The table lists the formation energy and mean nearest-neighbour distance of 16 crystals that contain scandium, calculated with r2SCAN in VASP 6.6.1.

```json
[
  {"crystal": "YSc2In2N5 (Cmmm)", "formation energy (eV/atom)": -1.2070, "mean nearest-neighbour distance (Å)": 2.286},
  {"crystal": "ScGa2InSe6 (P-3m1)", "formation energy (eV/atom)": -0.8631, "mean nearest-neighbour distance (Å)": 2.570},
  {"crystal": "ScPdSn (half-Heusler)", "formation energy (eV/atom)": -0.8773, "mean nearest-neighbour distance (Å)": 2.762},
  {"crystal": "ScInGeO (R-3m)", "formation energy (eV/atom)": -1.2036, "mean nearest-neighbour distance (Å)": 2.339},
  {"crystal": "YSc2N3 (I4/mmm)", "formation energy (eV/atom)": -2.0863, "mean nearest-neighbour distance (Å)": 2.230},
  {"crystal": "ScZnAlO4 (Imma)", "formation energy (eV/atom)": -3.0280, "mean nearest-neighbour distance (Å)": 1.957},
  {"crystal": "ScAlN2 (Pmm2)", "formation energy (eV/atom)": -1.7276, "mean nearest-neighbour distance (Å)": 2.089},
  {"crystal": "ScAs (NiAs type)", "formation energy (eV/atom)": -1.5292, "mean nearest-neighbour distance (Å)": 2.769},
  {"crystal": "Sc2GeTe2S2 (Imm2)", "formation energy (eV/atom)": -1.1607, "mean nearest-neighbour distance (Å)": 2.581},
  {"crystal": "Sc3In2N5 (Immm)", "formation energy (eV/atom)": -1.2816, "mean nearest-neighbour distance (Å)": 2.262},
  {"crystal": "ScAl2GaO6 (R3)", "formation energy (eV/atom)": -3.1366, "mean nearest-neighbour distance (Å)": 1.895},
  {"crystal": "ScZn3InO6 (R3m)", "formation energy (eV/atom)": -2.1467, "mean nearest-neighbour distance (Å)": 1.993},
  {"crystal": "LaScAl2O6 (P4/mmm)", "formation energy (eV/atom)": -3.4392, "mean nearest-neighbour distance (Å)": 1.984},
  {"crystal": "ScIn3C3 (P-6m2)", "formation energy (eV/atom)": 0.8554, "mean nearest-neighbour distance (Å)": 2.170},
  {"crystal": "ScCd3 (P6_3/mmc)", "formation energy (eV/atom)": -0.2495, "mean nearest-neighbour distance (Å)": 3.036},
  {"crystal": "YSc2In2N5 (Imm2)", "formation energy (eV/atom)": -1.2205, "mean nearest-neighbour distance (Å)": 2.292}
]
```

Crystals with a higher formation energy tend to have a larger mean nearest-neighbour distance. Compared with ScAs, ScIn3C3 has a higher formation energy (0.8554 eV/atom against -1.5292 eV/atom), while its mean nearest-neighbour distance is smaller (2.170 Å against 2.769 Å). ScCd3 has the largest mean nearest-neighbour distance in the table (3.036 Å), and ScAl2GaO6 has the smallest mean nearest-neighbour distance (1.895 Å).